Computed volume per atom, band gap and maximum zone-centre phonon frequency without LO shift of crystals that contain oxygen

The table lists the volume per atom, band gap and maximum zone-centre phonon frequency without LO shift of 12 crystals that contain oxygen, which we calculate with WC in SIESTA.

| crystal | volume per atom (Å³) | band gap (eV) | max. phonon at Γ, no LO shift (cm⁻¹) |
|---|---|---|---|
| YHO2 (Pmn2_1) | 11.24 | 4.99 | 2443.6 |
| MgO2 (Pa-3) | 9.62 | 3.70 | 890.7 |
| Hf2SiGeO8 (I-4) | 9.98 | 4.29 | 837.9 |
| Ca2ZrSnO6 (P4/mmm) | 13.52 | 2.39 | 829.7 |
| HfSnO4 (Cmmm) | 12.52 | 1.91 | 756.8 |
| Ca2SiO4 (I4/mmm) | 10.61 | 4.33 | 756.2 |
| CaSnO3 (cubic perovskite) | 13.27 | 1.15 | 753.8 |
| LiNbO2 (P6_3/mmc) | 9.53 | 1.64 | 703.0 |
| LaCuO2 (R-3m) | 17.70 | 2.45 | 642.6 |
| SrHfO3 (cubic perovskite) | 13.79 | 3.64 | 604.4 |
| NaAgO (P4/mmm) | 15.41 | 0.00 | 591.4 |
| Pb2SO (Pmma) | 21.52 | 0.00 | 299.3 |

- The table shows a tendency for the band gap to increase with the maximum zone-centre phonon frequency without LO shift.
- HfSnO4 departs from this tendency. Its maximum zone-centre phonon frequency without LO shift is higher than that of SrHfO3 (756.8 cm⁻¹ against 604.4 cm⁻¹), but its band gap is smaller (1.91 eV against 3.64 eV).
- MgO2 and Ca2SiO4 also depart from the tendency. MgO2 has the higher maximum zone-centre phonon frequency without LO shift of the two, at 890.7 cm⁻¹ against 756.2 cm⁻¹, yet its band gap of 3.70 eV is smaller than the 4.33 eV of Ca2SiO4.
- Close values of the maximum zone-centre phonon frequency without LO shift (756.2 cm⁻¹ for Ca2SiO4, 753.8 cm⁻¹ for CaSnO3) do not bring close values of the band gap, which are 4.33 eV and 1.15 eV.
- The maximum zone-centre phonon frequency without LO shift spans from 299.3 cm⁻¹ for Pb2SO to 2443.6 cm⁻¹ for YHO2.

The method WC tends to yield band gaps smaller than those found in measurements.